The table lists the maximum zone-centre phonon frequency without LO shift, density and lattice parameter a of 8 crystals with the rock-salt structure. All values were calculated with revPBE in SIESTA.

```
crystal  max. phonon at Γ, no LO shift (cm⁻¹)  density (g/cm³)   a (Å)
LaAs                                    125.4            5.856  6.2364
SiPb                                    168.6            7.484  5.9326
SiSn                                    174.5            5.218  5.7169
InSi                                    190.9            5.114  5.7043
SiGe                                    187.6            4.481  5.3050
InN                                     244.6            7.923  4.7621
HfN                                     469.1           13.382  4.5716
NbC                                     512.8            7.644  4.5006
```

In most cases, the crystal with the higher maximum zone-centre phonon frequency without LO shift has the smaller lattice parameter a. InSi and SiGe go against this tendency. The maximum zone-centre phonon frequency without LO shift of InSi is higher, at 190.9 cm⁻¹ against 187.6 cm⁻¹. Yet its lattice parameter a is larger, at 5.7043 Å against 5.3050 Å.